We calculated the mean nearest-neighbour distance and formation energy of 6 crystals that contain palladium with PBEsol, running GPAW 26.7.0, and the values are set out in the table below.

```
crystal            mean nearest-neighbour distance (Å)  formation energy (eV/atom)
Lu2Pd2Pb (P4/mbm)                               2.8349                       -0.82
InPd2Sn (P4/mmm)                                2.8353                       -0.48
AuPd5Sn2 (Amm2)                                 2.7849                       -0.45
CuPd2Sn (P2_1/m)                                2.6555                       -0.40
Ga4NiCu4Pd (P4mm)                               2.5513                       -0.17
ZnPdPb2 (Pmm2)                                  2.7403                       -0.04
```

The mean nearest-neighbour distance and the formation energy largely ran against each other: a larger mean nearest-neighbour distance usually came with a lower formation energy. One exception was InPd2Sn: its mean nearest-neighbour distance was larger than that of Lu2Pd2Pb (2.8353 Å against 2.8349 Å), yet its formation energy, -0.48 eV/atom, was higher than the -0.82 eV/atom of Lu2Pd2Pb. A similar mean nearest-neighbour distance did not mean a similar formation energy. The crystals Lu2Pd2Pb and InPd2Sn had a mean nearest-neighbour distance of 2.8349 Å and 2.8353 Å, but a formation energy of -0.82 eV/atom and -0.48 eV/atom.